# Calculated work function and mean nearest-neighbour distance of films that contain tin

The table lists work function and mean nearest-neighbour distance for 7 films that contain tin. All values were calculated with PBE+D3(BJ) in CP2K.

| crystal | crystal structure | film | work function (eV) | mean nearest-neighbour distance (Å) |
|---|---|---|---|---|
| Sr2Sn3Bi3(111) | – | 12 Å, Sn at the surface | 3.43 | 3.30 |
| BaSn3(0001) | P6_3/mmc | 8.1 Å | 3.52 | 3.25 |
| CuSn4(010) | Ccce | 12.1 Å | 4.01 | 2.76 |
| Al3CuSn(001) | – | 12 Å, Sn at the surface | 4.05 | 2.69 |
| CdSnS2(110) | P4/mmm | 5.6 Å | 4.22 | 2.64 |
| Sn4As3(10-11) | R-3m | 10.6 Å | 4.30 | 2.76 |
| CuSn(10-10) | NiAs type | 3.6 Å | 4.33 | 2.58 |

As a rule, the entries with a larger mean nearest-neighbour distance are those with a smaller work function. Sn4As3(10-11) and Al3CuSn(001) go against this: Sn4As3(10-11) has the larger mean nearest-neighbour distance of the two (2.76 Å against 2.69 Å), yet its work function is larger, 4.30 eV against 4.05 eV. CuSn(10-10) and Sr2Sn3Bi3(111) mark the two ends of the range in work function, with 4.33 eV and 3.43 eV.